Listed here are the band gap, elastic constant C13 and shear modulus of 17 crystals that contain arsenic, as obtained from LDA calculations run in SIESTA.

```
crystal             band gap (eV)  C13 (GPa)  shear modulus (GPa)
B2AsN (P-4m2)               0.000        107                  184
NbAs (I4_1md)               0.000        130                   89
Ca2MgAsN (P4/mmm)           0.000         37                   66
Ga3AsN2 (I-4m2)             0.000        104                   61
YAsO4 (I4_1/amd)            3.614         95                   57
Al3As2P (I-4m2)             1.347         60                   43
GaInAsN (P3m1)              0.000         53                   40
Mg2ZnAsP (P3m1)             0.658         37                   37
Al2InAs3 (I-4m2)            1.170         54                   37
Al2SbAs (P-4m2)             0.704         48                   35
CsZn4AsP2 (P4/mmm)          0.285         29                   32
AlIn2As3 (I-4m2)            0.318         50                   32
Al2CuAsSe2 (I-4m2)          0.805         64                   32
In3As2P (I-4m2)             0.000         50                   30
Be2AsI (P3m1)               1.300          7                   26
Mg4AsCl5 (P-62m)            2.703         14                   10
MgZnAsI (P3m1)              0.481         15                    6
```

Crystals with a higher shear modulus mostly have a higher elastic constant C13 as well. The tendency does not hold for Ca2MgAsN and Al2CuAsSe2. With 66 GPa against 32 GPa, Ca2MgAsN has the higher shear modulus, but with 37 GPa against 64 GPa, its elastic constant C13 is lower. The shear modulus ranges from 6 GPa for MgZnAsI to 184 GPa for B2AsN. The mean shear modulus is 88 GPa for the 4 crystals that contain nitrogen and 36 GPa for all others. Whether each of these crystals can be made is not something these calculations answer. Some of them exist only on paper.